This table gives calculated values of the band gap and mean nearest-neighbour distance for 11 crystals of space group P3m1. The calculations were carried out with PBE+D4 in VASP.

```
crystal   band gap (eV)  mean nearest-neighbour distance (Å)
Ca2BrCl3           4.98                                2.768
Zn2BrCl3           3.21                                2.503
LiAgBrCl           2.12                                2.526
CdZnS2             1.40                                2.384
BiTeI              1.13                                3.118
Ga2AsP             1.01                                2.381
MgHgS2             0.84                                2.476
AlGa2Sb3           0.29                                2.650
Ga3InTe4           0.00                                2.623
Ga2SiTe            0.00                                2.476
CdHgTeS            0.00                                2.619
```

Of all the entries, Ga2AsP shows the smallest mean nearest-neighbour distance and BiTeI the largest, with values of 2.381 Å and 3.118 Å respectively. Sorting the crystals by band gap reveals no consistent pattern in their mean nearest-neighbour distance.